**Results for crystals that contain potassium: mean nearest-neighbour distance, minimum direct gap and effective electron mass**

The following table holds calculated mean nearest-neighbour distance, minimum direct gap and effective electron mass for 10 crystals that contain potassium. The calculations used PBE and were run in GPAW.

| crystal | structure | mean nearest-neighbour distance (Å) | minimum direct gap (eV) | electron mass (mₑ) |
|---|---|---|---|---|
| K2SeBr6 | Fm-3m | 2.861 | 2.0 | 0.39 |
| K2Na3Ag3Se4 | Cm | 2.773 | 1.0 | 0.26 |
| K2PtI6 | Fm-3m | 3.004 | 0.4 | 0.34 |
| K2Sn2O3 | R-3m | 2.338 | 1.2 | 0.31 |
| KBiS2 | R-3m | 2.957 | 1.7 | 0.25 |
| KHgBr3 | R-3c | 2.941 | 0.3 | 0.37 |
| KAgGeS3 | P2_1 | 2.428 | 1.7 | 0.42 |
| KNbAg2S4 | I-42m | 2.477 | 0.9 | 0.46 |
| KScZn2F8 | Cm | 2.035 | 4.6 | 0.64 |
| K3S2O | P3 | 2.294 | 1.5 | 0.48 |

- A larger effective electron mass is, for the most part, accompanied by a smaller mean nearest-neighbour distance.
- Compare K2SeBr6 and K2Sn2O3: the first has the larger effective electron mass, 0.39 mₑ against 0.31 mₑ, but its mean nearest-neighbour distance is larger, 2.861 Å against 2.338 Å.
- Of the crystals in the table, KScZn2F8 has the largest effective electron mass, 0.64 mₑ, and KBiS2 the smallest effective electron mass, 0.25 mₑ.